# Table of minimum direct gaps for crystals that contain magnesium

The data set covers 10 crystals that contain magnesium. Their minimum direct gaps are computed values, from PBEsol calculations run in CP2K. Unlike the other columns, the mean atomic mass comes straight from the composition and involves no calculation of the crystal.

| crystal | minimum direct gap (eV) | mean atomic mass (u) |
|---|---|---|
| MgZn4SeS4 (R3m) | 1.414 | 49 |
| Mg5ZnO6 (C2/m) | 3.540 | 24 |
| Mg4ZnO5 (C2/m) | 3.667 | 24 |
| MgZn2O3 (C2/m) | 1.399 | 34 |
| MgZrAl2O6 (P4/mmm) | 2.709 | 27 |
| MgZn2O3 (R3) | 1.274 | 34 |
| Mg3Hg2SeS4 (R3m) | 0.153 | 68 |
| MgPdF6 (R-3) | 1.952 | 31 |
| MgTiGeO5 (Amm2) | 2.866 | 28 |
| MgF2 (Imma) | 6.498 | 21 |

The values of minimum direct gap span from 0.153 eV (Mg3Hg2SeS4) up to 6.498 eV (MgF2). On the whole, mean atomic mass and minimum direct gap move in opposite directions: where the mean atomic mass is higher, the minimum direct gap tends to be smaller. One counter-example is MgZn4SeS4, whose mean atomic mass of 49 u is higher than the 34 u of MgZn2O3 (R3). Even so, its minimum direct gap is larger, at 1.414 eV compared with 1.274 eV.